For 11 crystals of space group P4/mmm I calculated the density of states near the Fermi level, formation energy, mean nearest-neighbour distance and density with PBE, using CP2K. The results are in the table.

| crystal | DOS within 0.2 eV of the Fermi level (states/eV per atom) | formation energy (eV/atom) | mean nearest-neighbour distance (Å) | density (g/cm³) |
|---|---|---|---|---|
| GaInSb2 | 0.51 | 0.11 | 3.17 | 6.692 |
| GaInBi2 | 0.53 | 0.09 | 3.33 | 8.754 |
| TaCo6Mo | 0.94 | −0.10 | 2.53 | 11.181 |
| BaZrAl6 | 0.39 | −0.12 | 2.99 | 3.881 |
| ZrZn2Ga | 0.32 | −0.43 | 2.84 | 7.186 |
| Zr2NiPt | 1.14 | −0.64 | 2.83 | 10.163 |
| Al5Ni4Pt | 0.43 | −0.70 | 2.53 | 7.420 |
| SrCaCu2Se4 | 0.31 | −0.94 | 2.65 | 4.843 |
| Ca2SnPbO6 | 0.04 | −1.64 | 2.23 | 5.673 |
| SrAl2PbO6 | 0.63 | −2.20 | 2.07 | 6.566 |
| Ca2TiTaO6 | 0.22 | −3.03 | 2.11 | 5.428 |

There was a general tendency for a higher density of states near the Fermi level to go with a higher density. One exception was BaZrAl6: its density of states near the Fermi level was higher than that of Ca2SnPbO6 (0.39 states/eV per atom against 0.04 states/eV per atom), yet its density was lower (3.881 g/cm³ against 5.673 g/cm³). Of all the crystals in the table, TaCo6Mo came out with the highest density, 11.181 g/cm³, while BaZrAl6 came out with the lowest density, 3.881 g/cm³. For the 3 crystals that contain calcium, the density averaged 5.315 g/cm³, compared with 7.730 g/cm³ for the remaining ones.